### Table of volume per atom and density for crystals that contain gallium

For 17 crystals that contain gallium, we calculated the volume per atom and density with SCAN, using GPAW 26.7.0. The results are collected in the table below. The column with the mean atomic mass needs no calculation, since the formula fixes it.

```
crystal       structure  volume per atom (Å³)  mean atomic mass (u)  density (g/cm³)
GaAl3N4           Pm-3m                 8.595                  25.8             4.99
GaBN2              P3m1                 8.806                  27.1             5.12
GaAlN2            P-4m2                11.046                  31.2             4.69
Sc2GaN3           P-3m1                10.684                  33.6             5.22
AlGa2BP4          P-42m                18.029                  37.6             3.47
GaN           rock salt                 9.434                  41.9             7.37
KGaS2             I-42d                25.094                  43.2             2.86
Li2GaRh           F-43m                12.980                  46.6             5.96
AlGaIn2N4          P3m1                13.192                  47.8             6.02
AlGaAsP            Pmm2                21.625                  50.7             3.89
GaCo          CsCl type                11.433                  64.3             9.34
SrGa2            P6/mmm                25.585                  75.7             4.91
GaInAs2             R3m                25.451                  83.6             5.45
GaSb        zinc blende                28.404                  95.7             5.60
Ga3InSb4          P-43m                29.873                 101.4             5.64
Ga2Au      antifluorite                18.124                 112.1            10.27
GaBi        zinc blende                31.476                 139.4             7.35
```

GaBi has the largest volume per atom in the table, 31.476 Å³, and GaAl3N4 the smallest, 8.595 Å³. As a rule, the mean atomic mass tends to be higher where the volume per atom is larger. An example that does not fit is KGaS2, whose volume per atom (25.094 Å³) is larger than that of GaCo (11.433 Å³), although its mean atomic mass (43.2 u) is lower than that of GaCo (64.3 u).